**Density of states near the Fermi level and density of crystals of space group R-3m that contain sulfur**

This table covers 13 crystals of space group R-3m that contain sulfur. Listed are density of states near the Fermi level and density, calculated at the PBEsol level with VASP. Unlike the other columns, mean atomic mass follows from the formula alone.

```
crystal	mean atomic mass (u)	DOS within 0.2 eV of the Fermi level (states/eV per atom)	density (g/cm³)
Pd3Bi2S2	114	0.448	9.40
Tl2Ni3S2	93	0.617	9.28
Co3PtSiS2	66	0.806	8.43
In2Ni3S2	67	0.467	7.13
Zn3PtSiS2	69	0.486	6.83
Fe2Ni3S2	50	1.084	6.61
Bi2P2S3	82	0.282	6.51
Zr2SN	57	0.388	6.46
In2TeS	97	0.471	6.37
CuSbS2	62	0.173	5.71
Sc2GeS	49	0.336	4.32
NbGaS4	48	0.406	4.32
Na6CS	23	0.161	1.94
```

Density generally follows mean atomic mass: crystals whose mean atomic mass is higher mostly have a higher density. The tendency does not hold for In2TeS and Co3PtSiS2. With mean atomic mass values of 97 u and 66 u, the density of In2TeS is lower: 6.37 g/cm³ against 8.43 g/cm³.

Density is mean atomic mass over volume per atom. For In2TeS the mean atomic mass is higher than for Co3PtSiS2, but the volume per atom is larger as well, 25.352 Å³ against 13.052 Å³. That makes In2TeS the less dense of the two. At the top of the density range is Pd3Bi2S2 with 9.40 g/cm³. At the bottom is Na6CS with 1.94 g/cm³.